### Computed mean nearest-neighbour distance and density for crystals of space group R3m

Using UPET at the PET-MAD-S 1.6 level, I obtained the mean nearest-neighbour distance and density for 19 crystals of space group R3m, as tabulated below. The mean atomic mass is taken from the formula of each crystal and does not come from the computations.

| crystal | mean nearest-neighbour distance (Å) | mean atomic mass (u) | density (g/cm³) |
|---|---|---|---|
| ZnPb3Te3Se | 2.863 | 143.6 | 6.037 |
| InBBi2 | 2.544 | 135.9 | 8.174 |
| Tl3AsSe3 | 2.735 | 132.1 | 7.200 |
| ZnCd3HgTe5 | 2.779 | 124.1 | 6.082 |
| AgBiSe2 | 2.708 | 118.7 | 6.319 |
| ZnSn3Te3Se | 2.790 | 110.4 | 4.717 |
| LiTlIBr | 3.015 | 104.5 | 5.574 |
| Al2In3Sb4As | 2.695 | 96.0 | 5.094 |
| ZnAlSbSe | 2.519 | 73.3 | 4.626 |
| TaVCN | 2.112 | 64.5 | 10.725 |
| CaMgPI | 2.819 | 55.6 | 3.427 |
| Al4GaAs5 | 2.457 | 55.2 | 4.006 |
| Si3Ge4 | 2.398 | 53.5 | 4.114 |
| Al2InBP4 | 2.248 | 37.9 | 3.223 |
| Al2Ga2InN5 | 1.932 | 37.8 | 5.325 |
| V2CoNiSi8 | 2.339 | 37.0 | 4.449 |
| Al2AsN | 2.046 | 35.7 | 3.740 |
| ScAl2InN4 | 2.134 | 33.7 | 5.551 |
| ZrSi2N4 | 1.846 | 29.1 | 4.595 |

The mean nearest-neighbour distance ranges from 1.846 Å for ZrSi2N4 to 3.015 Å for LiTlIBr. A larger mean nearest-neighbour distance mostly goes along with a higher mean atomic mass in this set.

Compare CaMgPI and InBBi2. The mean nearest-neighbour distance of CaMgPI is larger (2.819 Å against 2.544 Å), but its mean atomic mass is lower (55.6 u against 135.9 u), contrary to the tendency. A nearly identical mean nearest-neighbour distance (2.790 Å for ZnSn3Te3Se, 2.819 Å for CaMgPI) does not imply a similar mean atomic mass: the values are 110.4 u and 55.6 u.